**Calculated mean nearest-neighbour distance and density for crystals of space group R-3m that contain nitrogen**

Entries: 9 crystals of space group R-3m that contain nitrogen. Columns: mean nearest-neighbour distance and density, as calculated with PET-OMAD-S in UPET 0.3.1.

| crystal | mean nearest-neighbour distance (Å) | density (g/cm³) |
|---|---|---|
| MgCN2 | 1.47 | 2.463 |
| HfTa3N4 | 2.19 | 15.155 |
| Al3P3N8 | 1.75 | 4.064 |
| Hf4C3N | 2.27 | 13.165 |
| AlBN2 | 1.86 | 4.036 |
| TiTaN2 | 2.14 | 10.750 |
| TaNb4N5 | 2.18 | 9.850 |
| Ti4C3N | 2.12 | 5.150 |
| TaCuN2 | 1.90 | 9.268 |

Crystals with a larger mean nearest-neighbour distance mostly have a higher density. Not every pair follows this. For Hf4C3N the mean nearest-neighbour distance is 2.27 Å, for HfTa3N4 it is 2.19 Å, yet the density of Hf4C3N, at 13.165 g/cm³, is lower than the 15.155 g/cm³ of HfTa3N4. The density is highest for HfTa3N4 and lowest for MgCN2, at 15.155 g/cm³ and 2.463 g/cm³. With almost equal mean nearest-neighbour distance, 2.14 Å for TiTaN2 and 2.12 Å for Ti4C3N, the two still differ clearly in density, at 10.750 g/cm³ and 5.150 g/cm³. Mean density: 11.256 g/cm³ for the 4 crystals that contain tantalum, 5.776 g/cm³ for the rest.